**Volume per atom and net spin moment per atom for a set of crystals that contain cerium**

This table gives the volume per atom and net spin moment per atom of 12 crystals that contain cerium. The figures were calculated, using LDA within VASP 6.6.1.

```
crystal     structure  volume per atom (Å³)  net moment per atom (μB)
CeTe      zinc blende                42.926                      0.76
CeTe        CsCl type                26.494                      0.58
CeTe        rock salt                29.665                      0.37
Ce3Sn      Cu3Au type                24.809                      0.32
CeZnSbO        P4/nmm                19.076                      0.24
Ce3In      Cu3Au type                24.811                      0.23
Ce2SiGe        Pmn2_1                22.376                      0.19
Ce2SnS5          Pbam                20.259                      0.17
CeRuPO         P4/nmm                15.227                      0.12
CeB6            Pm-3m                 9.576                      0.07
CsCeO2         P4/mmm                21.219                      0.06
CaCeCoO4         Aem2                11.284                      0.00
```

The net spin moment per atom and the volume per atom tend to rise together: a larger net spin moment per atom mostly goes with a larger volume per atom. One case running against this is CeZnSbO, whose net spin moment per atom (0.24 μB) exceeds that of Ce2SiGe (0.19 μB) while its volume per atom (19.076 Å³) is smaller than that of Ce2SiGe (22.376 Å³). The tendency fails too for CeRuPO relative to CsCeO2. The net spin moment per atom of CeRuPO is larger (0.12 μB and 0.06 μB respectively), but its volume per atom is smaller (15.227 Å³ and 21.219 Å³ respectively). For the volume per atom, the extremes are CeTe (zinc blende) (42.926 Å³) and CeB6 (9.576 Å³), the former being the largest and the latter the smallest.